The table below lists the electron affinity and ionisation energy of 12 single layers, which we calculate with WC in SIESTA. The crystal structures come from an earlier relaxation with PBEsol.

```
crystal    electron affinity (eV)  ionisation energy (eV)
NiPO3                        6.36                     7.2
MnPO3                        5.40                     6.7
ZrSnS4                       6.30                     6.5
MgNiBr3Cl                    5.28                     6.2
BiSbTeSeS                    4.83                     5.9
BiSbTeSe2                    4.80                     5.7
SiP                          3.91                     5.6
MoSe2                        3.85                     5.5
WMoSe4                       3.75                     5.4
Sc2GeTe4                     4.56                     5.3
Si3As2P                      3.85                     5.3
WSe2                         3.54                     5.3
```

The electron affinity ranges from 3.54 eV for WSe2 to 6.36 eV for NiPO3. The ionisation energy and the electron affinity largely go together: a higher ionisation energy usually comes with a larger electron affinity. The tendency does not hold for MoSe2 and Sc2GeTe4. With 5.5 eV against 5.3 eV, MoSe2 has the higher ionisation energy, yet its electron affinity is smaller: 3.85 eV against 4.56 eV. For the crystals that contain selenium, 5 in number, the mean electron affinity is 4.15 eV, while the remaining crystals average 5.09 eV.